**Minimum direct gap, elastic constant C44 and bulk modulus for a set of crystals that contain tin**

Using SIESTA with PBEsol, we calculated the minimum direct gap, elastic constant C44 and bulk modulus of 14 crystals that contain tin. Here are the numbers. Unlike the other columns, the mean atomic mass is simply worked out from the formula.

```json
[
  {"crystal": "Si9Sn", "structure": "I-4m2", "mean atomic mass (u)": 37, "minimum direct gap (eV)": 0.2, "C44 (GPa)": 65.72, "bulk modulus (GPa)": 85.9},
  {"crystal": "MgSnO3", "structure": "cubic perovskite", "mean atomic mass (u)": 38, "minimum direct gap (eV)": 1.8, "C44 (GPa)": 50.51, "bulk modulus (GPa)": 152.5},
  {"crystal": "SiSnC2", "structure": "R3m", "mean atomic mass (u)": 43, "minimum direct gap (eV)": 2.1, "C44 (GPa)": 100.84, "bulk modulus (GPa)": 161.2},
  {"crystal": "GeSnO3", "structure": "cubic perovskite", "mean atomic mass (u)": 48, "minimum direct gap (eV)": 2.4, "C44 (GPa)": 55.90, "bulk modulus (GPa)": 156.8},
  {"crystal": "TiSnS4", "structure": "I-4", "mean atomic mass (u)": 49, "minimum direct gap (eV)": 1.1, "C44 (GPa)": 15.69, "bulk modulus (GPa)": 17.9},
  {"crystal": "Cs2SnF6", "structure": "Fm-3m", "mean atomic mass (u)": 55, "minimum direct gap (eV)": 5.4, "C44 (GPa)": 8.31, "bulk modulus (GPa)": 20.4},
  {"crystal": "SnS2", "structure": "Fd-3m", "mean atomic mass (u)": 61, "minimum direct gap (eV)": 1.1, "C44 (GPa)": 33.14, "bulk modulus (GPa)": 38.7},
  {"crystal": "SnS2", "structure": "I-42d", "mean atomic mass (u)": 61, "minimum direct gap (eV)": 1.6, "C44 (GPa)": 16.83, "bulk modulus (GPa)": 15.9},
  {"crystal": "KSnP", "structure": "P6_3mc", "mean atomic mass (u)": 63, "minimum direct gap (eV)": 0.8, "C44 (GPa)": 18.41, "bulk modulus (GPa)": 32.7},
  {"crystal": "TiSnPb2O6", "structure": "Fm-3m", "mean atomic mass (u)": 68, "minimum direct gap (eV)": 2.5, "C44 (GPa)": 68.23, "bulk modulus (GPa)": 171.9},
  {"crystal": "MgSnPbS3", "structure": "P3m1", "mean atomic mass (u)": 74, "minimum direct gap (eV)": 0.5, "C44 (GPa)": 48.19, "bulk modulus (GPa)": 65.0},
  {"crystal": "KSnAs", "structure": "P6_3mc", "mean atomic mass (u)": 78, "minimum direct gap (eV)": 0.4, "C44 (GPa)": 17.16, "bulk modulus (GPa)": 28.4},
  {"crystal": "KSnSb", "structure": "P6_3mc", "mean atomic mass (u)": 93, "minimum direct gap (eV)": 0.4, "C44 (GPa)": 14.39, "bulk modulus (GPa)": 24.5},
  {"crystal": "Sn3As4", "structure": "P-43m", "mean atomic mass (u)": 94, "minimum direct gap (eV)": 0.7, "C44 (GPa)": 30.61, "bulk modulus (GPa)": 42.7}
]
```

As a rule of thumb for this table, the higher the bulk modulus, the higher the elastic constant C44, although the trend is not strict. One exception is Cs2SnF6 compared with SnS2 (I-42d): Cs2SnF6 has the higher bulk modulus of the two (20.4 GPa against 15.9 GPa), yet its elastic constant C44 is lower (8.31 GPa against 16.83 GPa). For the series KSnP 18.41 GPa, KSnAs 17.16 GPa, KSnSb 14.39 GPa, replacing the element with the next one down the group lowers the elastic constant C44 every time.